## Table of minimum direct gap and effective hole mass for crystals of four elements

We ran r2SCAN calculations in VASP for 6 crystals of four elements. The table shows the resulting minimum direct gap and effective hole mass. Before these calculations, the structures were relaxed with a different method, rVV10. The column with mean atomic mass is not a result of the calculations. It follows directly from the formula.

<table>
<tr><th>crystal</th><th>structure</th><th>mean atomic mass (u)</th><th>minimum direct gap (eV)</th><th>hole mass (mₑ)</th></tr>
<tr><td>Pb4TeSeS2</td><td>Pm</td><td>137.4</td><td>0.69</td><td>0.230</td></tr>
<tr><td>ScGe2SbTe5</td><td>P3m1</td><td>105.6</td><td>0.42</td><td>0.116</td></tr>
<tr><td>Sc3GeSbSe7</td><td>P3m1</td><td>73.5</td><td>1.16</td><td>1.083</td></tr>
<tr><td>GeBiSbTe4</td><td>R3m</td><td>130.5</td><td>0.42</td><td>0.403</td></tr>
<tr><td>Sn4TeSeS2</td><td>Pm</td><td>93.2</td><td>0.91</td><td>0.480</td></tr>
<tr><td>GeBiSbSe4</td><td>R3m</td><td>102.8</td><td>0.47</td><td>0.575</td></tr>
</table>

As a rule, a larger effective hole mass comes with a larger minimum direct gap. There may be exceptions. The trend is not strict. For GeBiSbTe4 the effective hole mass is 0.403 mₑ, for Pb4TeSeS2 it is 0.230 mₑ. So GeBiSbTe4 has the larger effective hole mass. But the minimum direct gap of GeBiSbTe4 (0.42 eV) is smaller than that of Pb4TeSeS2 (0.69 eV).